## Computed surface energy, work function and mean nearest-neighbour distance, films that contain magnesium

Entries: 12 films that contain magnesium. Columns: surface energy, work function and mean nearest-neighbour distance, as calculated with PBE in the unnamed plane-wave code.

| crystal | crystal structure | film | surface energy (J/m²) | work function (eV) | mean nearest-neighbour distance (Å) |
|---|---|---|---|---|---|
| MgZnO2(100) | Cmmm | 15.7 Å | 2.686 | 5.9 | 1.94 |
| Mg2ZnCdO4(010) | Amm2 | 4.0 Å | 2.824 | 4.8 | 1.94 |
| MgZn3O4(11-20) | R-3m | 4.6 Å | 1.661 | 4.7 | 2.03 |
| Mg2Sn2As3(11-20) | R3m | 6.1 Å | 0.459 | 4.3 | 2.67 |
| Mg2ZnAg(110) | Heusler | 11.7 Å | 0.730 | 4.0 | 2.85 |
| MgIn5(10-10) | P-62m | 5.0 Å | 0.429 | 4.0 | 3.14 |
| Mg3ZnIn2(010) | P-62m | 5.0 Å | 0.558 | 3.9 | 2.99 |
| Li2MgZnAg4(10-10) | R-3m | 5.3 Å | 0.803 | 3.8 | 2.71 |
| Mg2CdO3(10-10) | P-3m1 | 8.1 Å | 2.125 | 3.7 | 2.01 |
| Li2Mg(100) | Cmcm | 12.2 Å | 0.602 | 3.4 | 2.87 |
| LaMg(110) | CsCl type | 14.0 Å | 0.797 | 3.2 | 3.39 |
| La6MgIn(010) | Cm | 5.6 Å | 0.792 | 2.9 | 3.40 |

In most cases a larger work function comes with a smaller mean nearest-neighbour distance. Not every pair follows this. For Mg2ZnAg(110) the work function is 4.0 eV, for Mg2CdO3(10-10) it is 3.7 eV, yet the mean nearest-neighbour distance of Mg2ZnAg(110), at 2.85 Å, is larger than the 2.01 Å of Mg2CdO3(10-10). The work function spans 2.9 eV (La6MgIn(010)) to 5.9 eV (MgZnO2(100)). Of the entries, 4 contain oxygen. Their work function averages 4.8 eV, that of the others 3.7 eV.